### Elastic constant C13, mean nearest-neighbour distance and effective hole mass of crystals that contain magnesium

This table gives 15 crystals that contain magnesium and their elastic constant C13, mean nearest-neighbour distance and effective hole mass. All values come from PBEsol calculations run in VASP.

| crystal | structure | C13 (GPa) | mean nearest-neighbour distance (Å) | hole mass (mₑ) |
|---|---|---|---|---|
| MgZn2TeSe2 | P3m1 | 33 | 2.49 | 0.243 |
| SrMgS2 | R-3m | 41 | 2.73 | 0.454 |
| MgScGaO4 | R3m | 117 | 1.97 | 1.436 |
| MgCd3TeSe3 | P3m1 | 34 | 2.64 | 0.298 |
| MgPbP2 | I-42d | 44 | 2.56 | 0.157 |
| Mg2Cd2HgS5 | R3m | 42 | 2.49 | 0.340 |
| LaMg2Te3F | P-6m2 | 33 | 2.80 | 0.423 |
| Mg4Te3Se | P-4m2 | 34 | 2.71 | 0.445 |
| Mg6SbPN2 | P4/mmm | 47 | 2.28 | 0.226 |
| MgHfAs2 | I-42d | 52 | 2.58 | 1.232 |
| Mg3ZnSe4 | P-6m2 | 33 | 2.56 | 0.234 |
| MgZn3S4 | P3m1 | 46 | 2.33 | 0.472 |
| LiMgSb | P6_3mc | 17 | 2.85 | 0.217 |
| MgZnSi2O6 | R3 | 86 | 1.82 | 2.224 |
| Mg4Ta2S9 | P-3c1 | 48 | 2.43 | 0.547 |

Crystals with a larger mean nearest-neighbour distance mostly have a lower elastic constant C13. SrMgS2 goes against this tendency when set beside MgZn2TeSe2. Its mean nearest-neighbour distance is larger (2.73 Å against 2.49 Å). Its elastic constant C13 is higher (41 GPa against 33 GPa). The lowest elastic constant C13 is found for LiMgSb, with 17 GPa. The highest is found for MgScGaO4, with 117 GPa.